# The formation energy, mean nearest-neighbour distance and density of crystals that contain germanium from calculation

The 15 crystals that contain germanium in the table were treated with PBE in VASP 6.6.1, and their formation energy, mean nearest-neighbour distance and density are given as calculated. The column of mean atomic mass is fixed by the composition and does not depend on the calculations.

| crystal | mean atomic mass (u) | formation energy (eV/atom) | mean nearest-neighbour distance (Å) | density (g/cm³) |
|---|---|---|---|---|
| HfW3Si3Ge (Pm) | 111 | -0.1003 | 2.5464 | 12.0 |
| GaFe3Mo3Ge (Pm) | 75 | 0.0185 | 2.5936 | 8.9 |
| Al3Ru4Ge (Im-3m) | 70 | -0.5727 | 2.6015 | 8.5 |
| VW2Si5Ge (Cm) | 70 | -0.2998 | 2.5948 | 8.5 |
| Co4Ni4Si3Ge (Pm) | 52 | -0.4228 | 2.3172 | 7.8 |
| GePb3Te2S2 (P4/mmm) | 127 | -0.2882 | 3.0228 | 7.1 |
| Ge5Pb3 (Cm) | 123 | 0.2394 | 2.6059 | 6.6 |
| HfGeTe4 (Cmc2_1) | 127 | -0.4618 | 2.7606 | 6.6 |
| Li2WGeO6 (R-3) | 37 | -2.0103 | 1.9276 | 6.2 |
| ZrGeO4 (I4_1/a) | 38 | -2.5500 | 1.8545 | 5.9 |
| BaGeO3 (R32) | 52 | -1.7925 | 2.0976 | 5.8 |
| Si3Ge5SnPb (Cm) | 77 | 0.1204 | 2.4832 | 5.1 |
| SiGe (P2/c) | 50 | 0.2902 | 2.5388 | 4.8 |
| Mg2GeSe3 (P-3m1) | 60 | -0.8742 | 2.7760 | 4.6 |
| SiGe2PbO8 (C2) | 42 | -1.6463 | 1.7416 | 4.3 |

The mean nearest-neighbour distance ranges from 1.7416 Å for SiGe2PbO8 to 3.0228 Å for GePb3Te2S2. Ordered by mean nearest-neighbour distance, the crystals fall roughly into the same order of mean atomic mass. Mg2GeSe3 is an exception: its mean nearest-neighbour distance is larger than that of HfW3Si3Ge (2.7760 Å against 2.5464 Å), yet its mean atomic mass is lower (60 u against 111 u). Another counterexample concerns Al3Ru4Ge and Si3Ge5SnPb. Although Al3Ru4Ge has the larger mean nearest-neighbour distance of the two (2.6015 Å versus 2.4832 Å), its mean atomic mass is lower (70 u versus 77 u). Although the mean nearest-neighbour distance is almost equal for the two crystals (2.5936 Å for GaFe3Mo3Ge, 2.6059 Å for Ge5Pb3), they differ clearly in mean atomic mass (75 u against 123 u).